# Computed volume per atom and maximum zone-centre phonon frequency without LO shift of selected crystals that contain copper

This table reports calculated volume per atom and maximum zone-centre phonon frequency without LO shift for 15 crystals that contain copper. The calculations used SevenNet-l3i5 in SevenNet 0.13.0.

| crystal | structure | volume per atom (Å³) | max. phonon at Γ, no LO shift (cm⁻¹) |
|---|---|---|---|
| LaYCu2Sb4 | P4mm | 24.09 | 145 |
| K5CuSe3 | P-62m | 35.62 | 179 |
| Ba2CuTe3 | P-6 | 48.29 | 199 |
| Cu5AgSb2 | Amm2 | 16.09 | 201 |
| ZnAlCuAs2 | Pmmm | 20.46 | 260 |
| Ti2CuRu | P4/mmm | 14.79 | 269 |
| YCu4Au | F-43m | 15.12 | 275 |
| CoCu | WC type | 11.43 | 294 |
| Al3Cu3Rh2 | P-6m2 | 14.80 | 367 |
| Al5NiCu | Cm | 14.50 | 370 |
| AlCoCu | Pm | 12.11 | 416 |
| GaCuS2 | P6_3/mmc | 19.88 | 431 |
| GaCuO2 | P3m1 | 12.30 | 614 |
| V2FeCuO7 | C2 | 12.33 | 821 |
| Cu4HN | P-43m | 10.83 | 1166 |

Across the table, volume per atom and maximum zone-centre phonon frequency without LO shift tend to run in opposite directions: crystals with a larger volume per atom mostly have a lower maximum zone-centre phonon frequency without LO shift. Comparing GaCuS2 with Ti2CuRu gives a counterexample. The volume per atom of GaCuS2 (19.88 Å³) exceeds that of Ti2CuRu (14.79 Å³), while the maximum zone-centre phonon frequency without LO shift of GaCuS2 (431 cm⁻¹) is higher than that of Ti2CuRu (269 cm⁻¹).